## Computed densities of states near the Fermi level for a set of crystals that contain nickel

Calculations with PBEsol in VASP supply the densities of states near the Fermi level of the 10 crystals that contain nickel shown below. All structures used here were first relaxed with PBE. Unlike the other columns, the mean atomic mass requires no calculation, being fixed by the formula.

```
crystal     structure  DOS within 0.2 eV of the Fermi level (states/eV per atom)  mean atomic mass (u)
AlNi            P2_13                                                        0.3                    43
CoNi3Si4           R3                                                        0.3                    43
ZrNiSi2        Pmn2_1                                                        0.3                    52
TiNbAl2Ni4       R-3m                                                        0.8                    54
Ni2SeS          P-6m2                                                        0.7                    57
NbCo2Ni          Pmm2                                                        0.9                    67
Zr2Ni          I4/mcm                                                        1.1                    80
FeNi4Pt2         R-3m                                                        1.4                    97
FeNi4Au2         R-3m                                                        1.5                    98
NiAuPb4          I422                                                        0.6                   181
```

In general, a higher density of states near the Fermi level is accompanied by a higher mean atomic mass, though the relation is not strict. An exception is found in NbCo2Ni and NiAuPb4. The density of states near the Fermi level of NbCo2Ni is higher (0.9 states/eV per atom against 0.6 states/eV per atom), but its mean atomic mass, at 67 u, is lower than that of NiAuPb4, at 181 u.